The table below lists lattice parameter a, transverse speed of sound and Young's modulus for 15 crystals of the CsCl type, calculated with PBEsol in VASP.

```
crystal  a (Å)  transverse speed of sound (km/s)  Young's modulus (GPa)
PtSn     3.326                              0.60                  15.20
CePt     3.506                              1.00                  37.61
HfCu     3.191                              1.54                  82.51
CsCl     4.071                              1.63                  27.48
LiGd     3.686                              1.75                  41.49
LuCd     3.612                              1.78                  83.42
SrLi     4.187                              1.88                  19.00
FeSn     3.084                              2.27                 137.89
WSi      3.033                              2.27                 178.75
ZnIr     2.995                              2.35                 235.38
TiRe     3.082                              2.55                 232.40
HfOs     3.219                              2.63                 324.57
OsSi     2.938                              3.14                 369.02
TiTc     3.066                              3.17                 223.99
MnFe     2.772                              3.61                 294.39
```

Crystals with a larger lattice parameter a mostly have a lower Young's modulus. An exception: HfOs has a lattice parameter a of 3.219 Å against 3.033 Å for WSi, so the larger value, but a Young's modulus of 324.57 GPa against 178.75 GPa, which is higher. The lattice parameter a of HfCu is 3.191 Å, close to 3.219 Å for HfOs. Their Young's modulus values, 82.51 GPa and 324.57 GPa, are clearly apart.